**Calculated formation energy and minimum direct gap of crystals of space group I-42m**

The following table holds results for 12 crystals of space group I-42m, namely their formation energy and minimum direct gap. These were computed with PBE in VASP. The mean atomic mass is taken from the formula of each crystal and does not come from the calculations.

```
crystal     formation energy (eV/atom)  mean atomic mass (u)  minimum direct gap (eV)
ZnBe3O4                        -2.3455                 19.55                    4.307
La2WO6                         -2.9747                 61.96                    4.177
CaLi2GeO4                      -2.2538                 23.82                    4.076
Na3PO4                         -2.1739                 20.49                    3.998
Na3VO4                         -2.1699                 22.99                    3.985
SrZr2PbO6                      -2.9014                 57.33                    3.414
Na3NbO8                        -1.3684                 24.16                    2.818
LuYIn2O6                       -2.2209                 58.95                    1.849
YTi2AgO6                       -2.6739                 38.85                    1.474
AlIn2BN4                       -0.2817                 40.43                    0.793
AlGaIn2N4                      -0.3578                 47.80                    0.654
Zn2InCuSe4                     -0.5689                 78.13                    0.183
```

The two ends of the minimum direct gap column are ZnBe3O4, whose value of 4.307 eV is the largest, and Zn2InCuSe4, whose value of 0.183 eV is the smallest. In this table, a higher formation energy mostly goes along with a smaller minimum direct gap. YTi2AgO6 and Na3PO4 are one counterexample. The formation energy of Na3PO4 (-2.1739 eV/atom) is higher than that of YTi2AgO6 (-2.6739 eV/atom), but the minimum direct gap of Na3PO4 (3.998 eV) is larger than that of YTi2AgO6 (1.474 eV).